Calculated surface energy and mean nearest-neighbour distance for films with (001) faces

I ran MACE-MPA-0 calculations in MACE for 12 films with (001) faces, and the table collects their surface energy and mean nearest-neighbour distance.

```
crystal        crystal structure    film  surface energy (J/m²)  mean nearest-neighbour distance (Å)
RuSi(001)                  P2_13   7.1 Å                  2.059                               2.4493
Ni4W(001)                   I4/m   3.6 Å                  2.602                               2.4463
Fe(001)                      bcc  17.0 Å                  2.496                               2.4794
ThN(001)               rock salt  12.8 Å                  1.041                               2.4771
ZrTi4N5(001)                Immm  22.7 Å                  2.401                               2.0990
Cu(001)                      fcc  10.7 Å                  1.418                               2.5518
RuSbS(001)                P2_1/c  11.5 Å                  0.960                               2.4001
ScAlO3(001)                 Pnma   5.0 Å                  1.516                               1.8852
FeB(001)                    Pnma   5.9 Å                  2.799                               1.9107
MgSiO3(001)                 C2/m  11.1 Å                  1.382                               1.7068
FeNi(001)                   Pmma   8.6 Å                  2.372                               2.4728
CoNi2Si6(001)               Immm  11.3 Å                  1.323                               2.3110
```

Of all entries, FeB(001) has the highest surface energy, at 2.799 J/m², and RuSbS(001) has the lowest, at 0.960 J/m². I looked for a link between surface energy and mean nearest-neighbour distance here and did not find a clear one. For the crystals that contain iron, 3 in all, the surface energy averages 2.556 J/m². For the remaining ones it averages 1.634 J/m².